Listed are 7 crystals that contain antimony with their volume per atom and density, as calculated with PET-OMAD-S in UPET 0.3.1. Mean atomic masses follow from the chemical formulas and are not results of the calculations.

| crystal | mean atomic mass (u) | volume per atom (Å³) | density (g/cm³) |
|---|---|---|---|
| Li2PdSb (F-43m) | 60.5 | 15.6 | 6.44 |
| FeSbS (P2_1/c) | 69.9 | 16.0 | 7.27 |
| Al3Ga2Sb5 (C2) | 82.9 | 28.9 | 4.77 |
| CaGaAgSb2 (P3m1) | 92.2 | 26.1 | 5.87 |
| Cs2MgSbI (Cc) | 107.8 | 45.6 | 3.93 |
| Mo6SbTe8 (R-3) | 114.6 | 24.2 | 7.86 |
| NaPt4Sb2 (R-3m) | 149.5 | 19.5 | 12.74 |

Of the crystals listed, NaPt4Sb2 has the highest density (12.74 g/cm³) and Cs2MgSbI the lowest density (3.93 g/cm³). In most cases, the density decreases as the volume per atom increases.

Against this tendency, Mo6SbTe8 has a larger volume per atom than Li2PdSb (24.2 Å³ against 15.6 Å³) and still a higher density (7.86 g/cm³ against 6.44 g/cm³). Mo6SbTe8 is denser than Li2PdSb because its mean atomic mass, 114.6 u, exceeds that of Li2PdSb, 60.5 u, by enough to offset its larger volume per atom.